We report here the maximum atomic spin moment, distance to the site's neighbours and change in volume per atom of 9 point defects in crystals that contain gallium. Each value comes from a PBEsol calculation run in Quantum ESPRESSO 7.5.

```
crystal,crystal structure,defect,max. spin moment of an atom (μB),mean distance to neighbours (Å),change in volume (%)
ScAlGa2N4,P-42m,"Pb-doped, cell of 32 atoms",0.13,2.289,3.436
GaN,wurtzite,"Pb-doped, cell of 36 atoms",0.16,2.237,3.255
Al5GaN6,P31m,6.67% Cd,0.15,2.159,2.510
ScAlGa2O6,R3,16.7% N,0.55,2.038,2.495
ScGaN2,R-3m,"Cd-doped, cell of 28 atoms",0.08,2.300,1.265
MgGaInO4,R3m,6.25% N,0.50,2.161,0.811
ScAl2Ga3N6,Cm,5.56% C,0.41,2.023,0.661
GaFe3,Cu3Au type,25% Zn,2.38,2.541,-0.287
ScAl2GaN4,P3m1,"Si-doped, cell of 32 atoms",0.07,1.799,-0.387
```

No clear connection between the maximum atomic spin moment and the distance to the site's neighbours can be seen in these data.